# Formation energy, volume per atom, density and density of states near the Fermi level for a set of crystals that contain tantalum

Calculated with PBEsol in VASP, the formation energy, volume per atom, density and density of states near the Fermi level of 17 crystals that contain tantalum are collected in the table below.

| crystal | structure | formation energy (eV/atom) | volume per atom (Å³) | density (g/cm³) | DOS within 0.2 eV of the Fermi level (states/eV per atom) |
|---|---|---|---|---|---|
| TaCo2Mo | Pmmm | -0.063 | 13.056 | 12.55 | 0.90 |
| TaPd | R-3m | -0.148 | 16.016 | 14.90 | 0.83 |
| Ti3Ta2CuPt4 | P4mm | -0.646 | 15.097 | 14.84 | 0.94 |
| Ta3Si5 | P4/mmm | 0.005 | 14.855 | 9.55 | 0.77 |
| ZrTa3WC5 | Cm | -0.581 | 11.104 | 13.13 | 0.33 |
| TiTaIr4 | F-43m | -0.280 | 15.625 | 17.67 | 1.30 |
| Ta2N3 | P-3m1 | -0.976 | 10.257 | 13.08 | 0.37 |
| Sr2TiTaO6 | P4/mmm | -3.172 | 12.478 | 6.65 | 0.20 |
| HfTiTa2Si4 | R3m | -0.318 | 16.935 | 8.59 | 0.59 |
| Ta3MoC2 | P3m1 | -0.539 | 13.282 | 13.81 | 0.30 |
| Zr2TaNb2N5 | R3m | -1.500 | 10.978 | 9.37 | 0.40 |
| TaVC2 | P6_3mc | -0.059 | 11.991 | 8.86 | 0.61 |
| TaNb | P2_1/m | -0.005 | 17.565 | 12.94 | 1.34 |
| Ta6AlGa | Pm-3 | -0.109 | 16.984 | 14.45 | 1.29 |
| Ta2W3C2N3 | P3m1 | -0.705 | 10.413 | 15.62 | 0.18 |
| TaRh | P4/nmm | -0.397 | 15.766 | 14.95 | 0.83 |
| Ta2Nb2CN | P3m1 | -0.799 | 13.516 | 11.75 | 0.38 |

- Crystals with a higher density of states near the Fermi level mostly have a larger volume per atom as well, though not in every case.
- Compare TaCo2Mo with HfTiTa2Si4. The density of states near the Fermi level of TaCo2Mo is higher (0.90 states/eV per atom against 0.59 states/eV per atom), yet its volume per atom (13.056 Å³) is smaller than that of HfTiTa2Si4 (16.935 Å³).
- Another departure from the trend involves Zr2TaNb2N5 and Ta3MoC2. Although the density of states near the Fermi level of Zr2TaNb2N5 is higher (0.40 states/eV per atom versus 0.30 states/eV per atom), its volume per atom of 10.978 Å³ is smaller than the value of 13.282 Å³ for Ta3MoC2.
- Of all entries, TaNb has the largest volume per atom at 17.565 Å³, while Ta2N3 has the smallest at 10.257 Å³.
- Splitting the table, the 4 crystals that contain nitrogen average 11.291 Å³ in volume per atom, while the remaining ones average 14.673 Å³.